**Calculated mean nearest-neighbour distance, density and density of states near the Fermi level of crystals that contain nickel**

The table below lists the mean nearest-neighbour distance, density and density of states near the Fermi level of 11 crystals that contain nickel, as I calculated them with MS2 in GPAW 26.7.0. The column with the mean atomic mass is taken from the formula, not from the calculations.

```
crystal      structure  mean nearest-neighbour distance (Å)  density (g/cm³)  mean atomic mass (u)  DOS within 0.2 eV of the Fermi level (states/eV per atom)
LuNi2Sn        Heusler                               2.7243           10.964                102.77                                                      0.632
Ni2Ir2Si3Ge         Pm                               2.3501           10.127                 82.34                                                      0.222
Ni2Cu3AgSn2        R3m                               2.5637            9.699                 81.66                                                      0.380
NiCu5             C2/m                               2.4954            9.370                 62.74                                                      0.420
ZnNiCu2         P4/mmm                               2.4995            9.178                 62.79                                                      0.267
Ni3PtSi4            Pm                               2.3013            7.940                 60.44                                                      0.263
ScNi2Sn        Heusler                               2.6779            7.893                 70.26                                                      0.607
Ni3PdSi2Ge2         Pm                               2.3330            7.628                 60.49                                                      0.265
Zr3Al3NiCu2      P-62m                               2.5659            6.185                 60.04                                                      0.516
CoNi2Si6        I4/mmm                               2.3094            4.951                 38.31                                                      0.139
LiAl2Ni        Heusler                               2.5324            3.971                 29.90                                                      0.246
```

The density of states near the Fermi level of LuNi2Sn, 0.632 states/eV per atom, is the highest in the table, and that of CoNi2Si6, 0.139 states/eV per atom, is the lowest. I find that a higher density of states near the Fermi level usually goes with a larger mean nearest-neighbour distance here. I note NiCu5 and LiAl2Ni as one departure from the rule. The density of states near the Fermi level of NiCu5 (0.420 states/eV per atom) is higher than that of LiAl2Ni (0.246 states/eV per atom), and still its mean nearest-neighbour distance, 2.4954 Å, is smaller than 2.5324 Å. The tendency likewise fails for Ni3PtSi4 and Ni2Ir2Si3Ge. With 0.263 states/eV per atom, Ni3PtSi4 has the higher density of states near the Fermi level of the two (Ni2Ir2Si3Ge: 0.222 states/eV per atom), and still its mean nearest-neighbour distance of 2.3013 Å is smaller than the 2.3501 Å of Ni2Ir2Si3Ge. Separating out the 3 crystals that contain tin gives a mean density of states near the Fermi level of 0.540 states/eV per atom for them and 0.292 states/eV per atom for the rest.